Density, mean nearest-neighbour distance, bulk modulus and formation energy of crystals of four elements

Using PET-MAD-S 1.6 as implemented in UPET 0.3.1, the density, mean nearest-neighbour distance, bulk modulus and formation energy of 14 crystals of four elements were calculated. The results are shown below.

```
crystal      structure  density (g/cm³)  mean nearest-neighbour distance (Å)  bulk modulus (GPa)  formation energy (eV/atom)
Zr2Mo2C3N         R-3m             7.61                                2.216               263.3                     -0.5608
ZrHf2C2N          P3m1            10.85                                2.292               227.4                     -1.4515
Zr2HfTiN4         Cccm             8.46                                2.224               219.6                     -1.9399
YAl3In2N6         P3m1             6.24                                2.170               210.9                     -0.8752
YAl3In4N8           Cm             5.62                                1.996               154.6                     -0.8052
Al3B2As3P2         R3m             3.55                                2.197                91.2                     -0.2602
AlAg12SiSb2       Fmm2             9.13                                2.857                89.5                      0.0881
AlIn2AsP2        P-3m1             5.50                                2.669                81.5                     -0.1802
Mg2Cu2AsP        P-6m2             4.80                                2.486                81.2                     -0.3890
Mg3CdSeS3         Amm2             3.09                                2.485                55.9                     -1.4183
Pd2Te2SeS           Pm             7.30                                2.557                52.0                     -0.3129
Zn5CdTe3Se3       P31m             5.51                                2.525                50.3                     -0.7008
Ga3InCd2S8          C2             4.00                                2.319                40.0                     -0.8272
K4BeAsP            R3m             1.96                                2.764                19.2                     -0.5454
```

Zr2Mo2C3N shows the highest bulk modulus in the table (263.3 GPa), while the lowest belongs to K4BeAsP (19.2 GPa). As a rule, though with some exceptions, the crystals with the higher densities also have the higher bulk moduli. Not every pair follows the pattern. For Pd2Te2SeS and Al3B2As3P2, the densities are 7.30 g/cm³ and 3.55 g/cm³, so Pd2Te2SeS has the higher density, yet the bulk moduli are 52.0 GPa and 91.2 GPa, and the bulk modulus of Pd2Te2SeS is the lower one. AlAg12SiSb2 and YAl3In2N6 form a further exception. The density of AlAg12SiSb2 is higher (9.13 g/cm³ versus 6.24 g/cm³), while its bulk modulus (89.5 GPa) is lower than that of YAl3In2N6 (210.9 GPa). For the 5 crystals in the table that contain nitrogen, the mean bulk modulus comes to 215.2 GPa. The remaining crystals have a mean of 62.3 GPa. YAl3In4N8 and Zn5CdTe3Se3 differ little in density (5.62 g/cm³ and 5.51 g/cm³) but clearly in bulk modulus (154.6 GPa and 50.3 GPa).